Fermi velocity, maximum atomic spin moment and density of states near the Fermi level computed for crystals of space group R-3m

For 9 crystals of space group R-3m we compute the Fermi velocity, maximum atomic spin moment and density of states near the Fermi level with PBEsol, using VASP, and collect the results in the table below. Unlike the other columns, the mean atomic mass requires no calculation, since the formula determines it.

| crystal | mean Fermi velocity (×10⁵ m/s) | max. spin moment of an atom (μB) | DOS within 0.2 eV of the Fermi level (states/eV per atom) | mean atomic mass (u) |
|---|---|---|---|---|
| Ni | 2.15 | 0.639 | 1.794 | 58.7 |
| AlCo2Rh | 2.27 | 1.023 | 1.307 | 61.9 |
| CoNi3 | 2.91 | 1.637 | 1.234 | 58.8 |
| NaPrS2 | 0.47 | 1.899 | 1.986 | 57.0 |
| Fe2NiRu | 2.92 | 2.164 | 1.170 | 67.9 |
| FeCoNi2 | 3.04 | 2.369 | 1.058 | 58.0 |
| Fe2SbBr | 1.96 | 2.434 | 1.396 | 78.3 |
| KNdTe2 | 0.53 | 2.986 | 1.678 | 109.6 |
| RbNdTe2 | 0.53 | 2.987 | 1.678 | 121.2 |

The table shows a general tendency for the mean atomic mass to rise as the maximum atomic spin moment rises. Compare FeCoNi2 with AlCo2Rh. The maximum atomic spin moment of FeCoNi2 is larger (2.369 μB against 1.023 μB), while its mean atomic mass is lower (58.0 u against 61.9 u). The maximum atomic spin moment spans a range from 0.639 μB for Ni to 2.987 μB for RbNdTe2.